We calculated the substitution energy and distance to the site's neighbours of 7 point defects in crystals that contain tellurium with PET-OMat-S, using UPET 0.3.1, and the results are given below.

| crystal | crystal structure | defect | substitution energy (eV) | mean distance to neighbours (Å) |
|---|---|---|---|---|
| BiSbTe3 | – | Cl-doped, sheet, cell of 20 atoms | −0.8 | 2.965 |
| ScSbTe2Se | – | Sn-doped, sheet, cell of 35 atoms | −0.7 | 2.959 |
| LaSbTe | P4/nmm | Bi-doped, cell of 24 atoms | 0.2 | 3.338 |
| InTe | – | Sn-doped, sheet, cell of 36 atoms | 0.5 | 2.878 |
| BiSb3Te6 | – | As-doped, sheet, cell of 20 atoms | 0.8 | 2.791 |
| Zn2TeS | R3m | Cu-doped, cell of 28 atoms | 1.0 | 2.470 |
| TiVTe4 | – | Bi-doped, sheet, cell of 36 atoms | 1.2 | 2.946 |

The lowest substitution energy in the table belonged to Cl-doped BiSbTe3 (−0.8 eV), the highest to Bi-doped TiVTe4 (1.2 eV). A larger distance to the site's neighbours tended to go with a lower substitution energy. This did not hold for Bi-doped TiVTe4 and As-doped BiSb3Te6. Bi-doped TiVTe4 had a larger distance to the site's neighbours (2.946 Å, against 2.791 Å for As-doped BiSb3Te6), and yet its substitution energy was higher: 1.2 eV against 0.8 eV. Although Sn-doped ScSbTe2Se and Bi-doped TiVTe4 were nearly equal in distance to the site's neighbours (2.959 Å, 2.946 Å), the substitution energy was −0.7 eV for Sn-doped ScSbTe2Se and 1.2 eV for Bi-doped TiVTe4. The mean substitution energy was −0.1 eV for the 4 crystals that contain antimony, against 0.9 eV for the rest.

The defects were neutral, and their energies were for atoms exchanged with the pure elements.